# Computed electron affinity, minimum direct gap and ionisation energy, films with (010) faces

For 8 films with (010) faces, the table shows electron affinity, minimum direct gap and ionisation energy. These are results of LDA calculations run in GPAW. The structures used here were relaxed in advance at the HSE06 level.

```
crystal          crystal structure    film  electron affinity (eV)  minimum direct gap (eV)  ionisation energy (eV)
CaAl2O4(010)                P2_1/m   9.4 Å                     1.7                     4.04                   5.702
BaMgF4(010)                 Cmc2_1  21.9 Å                     1.8                     6.44                   8.210
Ba2SrS3(010)                  Immm   9.3 Å                     2.5                     2.05                   4.527
SrAgBiSe3(010)              P2_1/m   6.3 Å                     4.1                     0.96                   5.004
AlGa2As2P(010)                Imm2  17.8 Å                     4.5                     1.33                   5.335
InAlN2(010)                 Pna2_1  10.0 Å                     4.5                     1.32                   5.848
Sc2TeS2(010)                  Immm  10.1 Å                     4.6                     1.37                   5.801
Ag2SnTe2Se(010)             Cmc2_1   6.7 Å                     4.6                     0.85                   5.433
```

As a rule, though with exceptions, a crystal with a larger minimum direct gap here has a smaller electron affinity. Not every pair follows the tendency. Sc2TeS2(010) has a larger minimum direct gap than SrAgBiSe3(010) (1.37 eV and 0.96 eV), but its electron affinity is larger (4.6 eV and 4.1 eV).